Table of band gap and effective hole mass for crystals that contain arsenic

The values below are calculated, not measured. They give the band gap and effective hole mass of 10 crystals that contain arsenic, from PBEsol runs in FLEUR. We did not relax the structures again. They had been relaxed with PBE before. Unlike the other columns, the mean atomic mass follows directly from the formula.

```
crystal	structure	band gap (eV)	mean atomic mass (u)	hole mass (mₑ)
PbSbAsO6	P312	1.944	55.54	0.67
AlAs	zinc blende	1.393	50.95	0.22
Al3AsP2	Imm2	1.374	36.30	0.30
Al3As2P	P3m1	1.306	43.63	0.26
Al2AsP	R3m	1.295	39.96	0.27
Al4AsP3	P-43m	1.181	34.47	0.30
BAs	zinc blende	1.113	42.87	0.23
Al3InSb2As2	Cmm2	0.379	73.64	0.13
Al2SbAs	R3m	0.312	62.66	0.17
Al3Sb2As	P3m1	0.300	66.56	0.16
```

As a rule, the mean atomic mass is lower where the effective hole mass is larger. The rule does not always hold. Among the departures from this tendency is PbSbAsO6. Its effective hole mass of 0.67 mₑ exceeds the 0.27 mₑ of Al2AsP, whereas its mean atomic mass (55.54 u) is higher than the 39.96 u found for Al2AsP. PbSbAsO6 has the largest effective hole mass in the table, 0.67 mₑ. Al3InSb2As2 has the smallest, 0.13 mₑ.